Density of states near the Fermi level and work function of films that contain titanium

The density of states near the Fermi level and work function of 14 films that contain titanium are given in the table. All of them were obtained from calculations with optB88-vdW in CP2K 2026.2. Before these calculations, the structures were relaxed with r2SCAN, which is a different method from the one used for the values here.

```
crystal          crystal structure    film  DOS within 0.2 eV of the Fermi level (states/eV per atom)  work function (eV)
Hf3Ti2C5(010)                 Immm   9.0 Å                                                      0.167                 4.4
TiNbC2(110)                 P4/mmm   6.6 Å                                                      0.249                 4.0
TiRu2Si(110)               Heusler  14.7 Å                                                      0.297                 4.6
HfTiCN(110)                 P4/mmm   4.4 Å                                                      0.350                 3.1
ZrTiN2(110)                 P4/mmm  11.0 Å                                                      0.453                 2.7
TiNbN2(001)               I4_1/amd  10.7 Å                                                      0.461                 3.4
TiSi2(110)                    Fddd   6.2 Å                                                      0.483                 5.1
TiTaCN(11-20)                  R3m   4.6 Å                                                      0.511                 4.2
ZrHfTiN3(11-20)               P3m1   6.3 Å                                                      0.512                 3.4
TiPdGe(10-10)                P-62m  18.9 Å                                                      0.523                 4.5
TiPt3(111)              Cu3Au type   6.8 Å                                                      0.707                 5.4
Ti3MoN2(010)                  Imm2   8.3 Å                                                      0.886                 3.7
TiMoN(110)                  I4_1md   4.4 Å                                                      0.963                 3.9
TiTa2Si2(100)               P4/mbm   6.6 Å                                                      1.082                 4.5
```

In this table the work function and the density of states near the Fermi level show no clear relation to each other. TiPt3(111) has the largest work function in the table, at 5.4 eV. The smallest work function belongs to ZrTiN2(110), at 2.7 eV. If you separate out the 7 crystals that contain nitrogen, their mean work function is 3.5 eV, compared with 4.6 eV for the rest.